# Point defects in crystals that contain sulfur, maximum atomic spin moment and gap between filled and empty levels from calculation

This table gives maximum atomic spin moment and gap between filled and empty levels for 7 point defects in crystals that contain sulfur, all values calculated with revPBE in SIESTA 5.4.2. All structures are those obtained by prior relaxation with PBEsol.

```
crystal     crystal structure                              defect  max. spin moment of an atom (μB)  gap between filled and empty levels (eV)
IrS2                     Pnma           P-doped, cell of 48 atoms                             0.336                                      0.00
Al2S3                    R-3c  S-on-Al antisite, cell of 30 atoms                             0.350                                      0.12
ZnS                  P4_2/mnm    H interstitial, cell of 33 atoms                             0.381                                      0.58
Rb3InS3                  C2/m        In vacancy, cell of 27 atoms                             0.411                                      0.04
ZnGa2S4                   I-4          Co-doped, cell of 35 atoms                             2.444                                      0.00
LiCrS2                   C2/m          Ni-doped, cell of 32 atoms                             2.835                                      0.00
Cd6Te2SeS3               P3m1          Mn-doped, cell of 36 atoms                             4.526                                      0.22
```

Gap between filled and empty levels and maximum atomic spin moment are not clearly related in these crystals.